The numbers in this table are calculated, not measured: formation energy and volume per atom for 17 crystals of space group P4/mmm, from PBEsol runs in VASP. The column for mean atomic mass is just taken from the formula, no calculation involved.

```
crystal	mean atomic mass (u)	formation energy (eV/atom)	volume per atom (Å³)
NaLiBr2	47.4	-1.64	23.22
Ta2Al5Rh	75.0	-0.26	15.50
YGaN2	46.7	-0.79	12.43
WMoTe2O12	45.4	-1.45	13.58
BaCaNb2O6	45.9	-2.92	13.10
Eu2TiSnO6	56.6	-2.76	12.54
Sr2TiFeO6	37.5	-2.69	11.25
NbPtRu2	122.5	-0.41	14.52
AuSb3	140.6	0.08	26.40
Y2AlRuO6	40.2	-2.57	10.82
Ba2SnPbSe6	107.4	-0.77	30.63
CuRu2	88.6	1.14	14.85
TiAl2PbO6	40.5	-2.31	9.95
FeCoNi2	58.0	-0.05	10.57
ScSn2BiO6	58.7	-1.53	14.00
CaTi2SnO6	35.1	-2.77	11.62
Cs2InTlCl6	79.8	-1.43	32.27
```

Of all crystals in the table, CuRu2 has the highest formation energy (1.14 eV/atom) and BaCaNb2O6 the lowest formation energy (-2.92 eV/atom). Formation energy and mean atomic mass tend to go up together here: where the formation energy is higher, the mean atomic mass is mostly higher as well. Not every pair follows it. For WMoTe2O12 the formation energy is -1.45 eV/atom and for Eu2TiSnO6 it is -2.76 eV/atom, but the mean atomic mass of WMoTe2O12 (45.4 u) is lower than that of Eu2TiSnO6 (56.6 u). These results don't settle whether each crystal can be made. Some of them exist only on paper.